**Surface energy, work function and density of states near the Fermi level for a set of films with (100) faces**

This table gives calculated surface energy, work function and density of states near the Fermi level for 12 films with (100) faces. The method is PBEsol, and the calculations were done in VASP 6.6.1.

| crystal | crystal structure | film | surface energy (J/m²) | work function (eV) | DOS within 0.2 eV of the Fermi level (states/eV per atom) |
|---|---|---|---|---|---|
| AuBiTe4(100) | P2/m | 17.6 Å | 0.229 | 5.092 | 0.373 |
| SnSb(100) | I-4m2 | 6.0 Å | 0.343 | 4.007 | 0.514 |
| InAu3BiSb(100) | P2_1/m | 14.8 Å | 0.514 | 4.226 | 0.404 |
| SrNiAgAs2(100) | I-4m2 | 6.4 Å | 0.866 | 3.867 | 0.493 |
| CoSbS(100) | Pmn2_1 | 9.1 Å | 1.279 | 4.826 | 0.697 |
| NiPdGe2(100) | Pmn2_1 | 5.2 Å | 1.389 | 4.472 | 0.433 |
| CaRuO3(100) | Pnma | 11.1 Å | 1.394 | 4.617 | 0.653 |
| Cu5Ir(100) | C2/m | 6.3 Å | 1.775 | 5.126 | 0.623 |
| HfTiAg(100) | I4mm | 4.6 Å | 1.999 | 3.773 | 1.470 |
| Al2CoNi(100) | Pmma | 4.0 Å | 2.107 | 4.769 | 0.789 |
| TaNb(100) | P2_1/m | 11.2 Å | 2.770 | 4.018 | 1.276 |
| W2Mo3(100) | C2/m | 7.0 Å | 3.615 | 4.220 | 0.870 |

The surface energy is highest for W2Mo3(100), at 3.615 J/m², and lowest for AuBiTe4(100), at 0.229 J/m². The density of states near the Fermi level mostly follows the surface energy. A higher surface energy usually comes with a higher density of states near the Fermi level. Not every crystal fits. NiPdGe2(100) has the higher surface energy (1.389 J/m², against 0.343 J/m² for SnSb(100)) but the lower density of states near the Fermi level (0.433 states/eV per atom, against 0.514 states/eV per atom).